This report covers 7 crystals of space group Pm that contain nitrogen. Their lattice parameter b and density were obtained from PET-OMat-S+D3(BJ) calculations carried out with UPET 0.3.1.

| crystal | b (Å) | density (g/cm³) |
|---|---|---|
| Hf4GeSnN8 | 3.46 | 7.98 |
| HfSi2N4 | 3.06 | 5.66 |
| ZrHfSi2Ge2N8 | 3.13 | 5.28 |
| Zr2HfSi2GeN8 | 3.19 | 5.14 |
| HfSi4GeN8 | 3.02 | 4.79 |
| Si3Ge3N8 | 3.00 | 4.30 |
| Al3BN4 | 2.99 | 3.32 |

There is a tendency in the table: a larger lattice parameter b mostly comes with a higher density. Compare Zr2HfSi2GeN8 with HfSi2N4. Although Zr2HfSi2GeN8 has a larger lattice parameter b (3.19 Å versus 3.06 Å), its density is lower (5.14 g/cm³ versus 5.66 g/cm³). The lattice parameter b spans the range from 2.99 Å for Al3BN4 to 3.46 Å for Hf4GeSnN8.